## Computed minimum direct gap, effective hole mass and mean nearest-neighbour distance across crystals that contain silver

Calculations with VASP 6.6.1 at the r2SCAN level have now been completed for 8 crystals that contain silver, and the table gives their minimum direct gap, effective hole mass and mean nearest-neighbour distance.

| crystal | structure | minimum direct gap (eV) | hole mass (mₑ) | mean nearest-neighbour distance (Å) |
|---|---|---|---|---|
| CsRbAgAsCl6 | F-43m | 2.58 | 0.4 | 2.7543 |
| AlAgTe2 | P-4m2 | 1.06 | 0.3 | 2.6847 |
| Li3AgSe2 | R-3m | 2.03 | 0.6 | 2.5250 |
| AlGa3Ag4Se8 | C2 | 1.01 | 0.3 | 2.4710 |
| BaAg2O2 | I4_1/amd | 2.16 | 0.7 | 2.1776 |
| TaAgO3 | cubic perovskite | 2.58 | 1.6 | 2.1454 |
| In2CoAg3O6 | C2/m | 1.37 | 1.0 | 2.0144 |
| AgNO3 | R3m | 2.60 | 2.1 | 1.5332 |

In general, the mean nearest-neighbour distance is smaller where the effective hole mass is larger, with some exceptions. The trend does not hold for CsRbAgAsCl6 and AlGa3Ag4Se8. Although CsRbAgAsCl6 has the larger effective hole mass (0.4 mₑ against 0.3 mₑ), its mean nearest-neighbour distance is larger: 2.7543 Å against 2.4710 Å. The largest mean nearest-neighbour distance in the table belongs to CsRbAgAsCl6, at 2.7543 Å, and the smallest to AgNO3, at 1.5332 Å.

Whether each of these crystals can actually be made is not shown by such calculations. Some of them exist only on paper.